**Crystals that contain nitrogen: shear modulus and elastic constant C44**

The shear modulus and elastic constant C44 below are computed values. We got them with SevenNet-0 in SevenNet 0.13.0, for 7 crystals that contain nitrogen.

| crystal | shear modulus (GPa) | C44 (GPa) |
|---|---|---|
| Hf2TiCN2 (P3m1) | 117.34 | 138.5 |
| Ta2VN3 (P-6) | 56.60 | 73.1 |
| Ti4Fe2CN (P-3m1) | 67.54 | 65.4 |
| AlGaInN3 (P3m1) | 75.28 | 63.3 |
| Sr2NF (R-3m) | 26.33 | 21.3 |
| ZrMoN2 (P4/nmm) | 46.87 | 12.4 |
| HfV3CN3 (P4mm) | 34.94 | 6.1 |

Put the elastic constant C44 next to the shear modulus. Mostly, when one goes up, so does the other. The trend isn't perfect. Compare Ta2VN3 with AlGaInN3. Elastic constant C44: 73.1 GPa and 63.3 GPa. Shear modulus: 56.60 GPa and 75.28 GPa. So Ta2VN3 has the higher elastic constant C44, but its shear modulus is lower. The shear modulus runs from 26.33 GPa for Sr2NF up to 117.34 GPa for Hf2TiCN2.